## Shear modulus and bulk modulus of crystals of space group P-4m2 that contain germanium

This table reports the shear modulus and bulk modulus of 9 crystals of space group P-4m2 that contain germanium, calculated with PBEsol using the unnamed plane-wave code.

| crystal | shear modulus (GPa) | bulk modulus (GPa) |
|---|---|---|
| SiGe3 | 53.2 | 74.76 |
| GeSn2C | 38.6 | 78.24 |
| SiGe2Sn | 40.8 | 64.14 |
| GePb2C | 13.1 | 56.69 |
| ZnGeP2 | 50.7 | 83.74 |
| Ge3Sn | 36.0 | 58.43 |
| Ge3C | 64.8 | 101.43 |
| Hf2SiGeSe2 | 82.3 | 123.32 |
| Ti2NiPtGe2 | 75.7 | 162.68 |

Among these crystals, Ti2NiPtGe2 has the highest bulk modulus, 162.68 GPa, and GePb2C the lowest bulk modulus, 56.69 GPa. Crystals with a higher bulk modulus tend to have a higher shear modulus as well. One deviation concerns GeSn2C and SiGe3, where the bulk modulus is higher for GeSn2C (78.24 GPa, compared with 74.76 GPa for SiGe3) but the shear modulus of GeSn2C (38.6 GPa) is lower than that of SiGe3 (53.2 GPa).